Using UPET 0.3.1 at the PET-OMat-S level, we obtained the transverse speed of sound and longitudinal speed of sound of 11 crystals of space group Imm2 that contain nitrogen, as listed below.

| crystal | transverse speed of sound (km/s) | longitudinal speed of sound (km/s) |
|---|---|---|
| In7As2P3N2 | 2.4 | 4.48 |
| In5AsP3N | 2.5 | 4.55 |
| Al2InAs2N | 2.9 | 5.37 |
| Ta5CrC3N3 | 3.5 | 6.29 |
| TiTa5C3N3 | 3.5 | 6.28 |
| Al5Ga2InAs2N6 | 3.6 | 6.58 |
| TaNb2CN2 | 3.8 | 6.96 |
| Zr3HfTiN5 | 4.0 | 7.17 |
| Al3AsPN | 4.1 | 7.24 |
| Al5AsP3N | 4.2 | 7.43 |
| B7As2P3N2 | 5.6 | 9.23 |

There is a clear tendency for the longitudinal speed of sound to be higher in crystals whose transverse speed of sound is higher. Among the crystals listed, the highest longitudinal speed of sound is found for B7As2P3N2, at 9.23 km/s, while In7As2P3N2 has the lowest, at 4.48 km/s.